The table lists surface energy and mean nearest-neighbour distance for 17 films that contain gallium, all computed with PET-OMAD-S+D3(BJ) in UPET 0.3.1.

```
crystal            crystal structure    film  surface energy (J/m²)  mean nearest-neighbour distance (Å)
GaAlN2(11-20)                   P3m1   6.3 Å                    2.5                                 1.84
AlGaInN3(001)                   P2_1  14.7 Å                    2.4                                 1.91
Ga2InN3(100)                  Cmc2_1   5.0 Å                    2.2                                 1.90
GaInN2(11-20)                   R-3m   9.5 Å                    2.1                                 2.06
GaN(10-10)                  wurtzite   8.3 Å                    2.1                                 1.87
Al4GaP5(100)                    Imm2   5.8 Å                    1.3                                 2.32
Al2GaP3(11-20)                  P3m1   9.7 Å                    1.3                                 2.32
GaAlP2(11-20)                   P3m1   5.7 Å                    1.2                                 2.32
Al3Ga2As3P2(100)                Imm2   8.0 Å                    1.1                                 2.36
GaAs(110)                       Pa-3   9.7 Å                    1.0                                 2.41
Al2GaAs3(11-20)                 P3m1   6.0 Å                    1.0                                 2.43
Ga5As4P(11-20)                   R3m   6.0 Å                    1.0                                 2.40
GaIn2AsP2(010)                  Imm2   8.2 Å                    0.9                                 2.46
Ga3In2P5(11-20)                  R3m   4.0 Å                    0.9                                 2.35
Al2Ga4Sb3As3(010)                 Cm   6.3 Å                    0.8                                 2.49
AlGa4Sb5(11-20)                  R3m   8.7 Å                    0.8                                 2.62
Ga4InSb5(11-20)                  R3m   4.4 Å                    0.7                                 2.62
```

The surface energy and the mean nearest-neighbour distance tend to move in opposite directions: higher surface energy, smaller mean nearest-neighbour distance. One exception is GaAs(110). Its surface energy is higher than that of Ga3In2P5(11-20) (1.0 J/m² vs 0.9 J/m²), but its mean nearest-neighbour distance is larger (2.41 Å vs 2.35 Å).